# Films with (100) faces: band gap, ionisation energy and electron affinity

Below are the calculated band gap, ionisation energy and electron affinity of 8 films with (100) faces. The calculations used r2SCAN+D4 as implemented in VASP. The geometries of the crystals come from an earlier relaxation with PBE.

| crystal | crystal structure | film | band gap (eV) | ionisation energy (eV) | electron affinity (eV) |
|---|---|---|---|---|---|
| Al5As2P3(100) | – | 8 Å, As at the surface | 1.7 | 5.889 | 4.22 |
| Zn4HgTeSe4(100) | Imm2 | 8.4 Å | 1.5 | 5.666 | 4.20 |
| Al5SbAsP3(100) | – | 8 Å, Sb at the surface | 1.5 | 5.687 | 4.17 |
| Cd2HgTe3(100) | I-4m2 | 7.1 Å | 1.4 | 5.398 | 3.98 |
| CaMgH4(100) | P2_1/m | 11.5 Å | 3.1 | 6.110 | 3.05 |
| LaCuSO(100) | P4/nmm | 8.0 Å | 1.9 | 4.064 | 2.19 |
| MgO(100) | P4_2/mnm | 11.1 Å | 3.6 | 5.750 | 2.18 |
| Li2SO4(100) | P2_1/c | 8.1 Å | 6.6 | 7.570 | 0.97 |

The highest ionisation energy in the table belongs to Li2SO4(100) (7.570 eV), the lowest to LaCuSO(100) (4.064 eV). There is a general tendency for a larger band gap to go with a higher ionisation energy. A departure from this pattern is seen for LaCuSO(100) and Al5SbAsP3(100). Their band gaps are 1.9 eV and 1.5 eV, so LaCuSO(100) has the larger band gap, but the ionisation energies are 4.064 eV and 5.687 eV, so the ionisation energy of LaCuSO(100) is lower.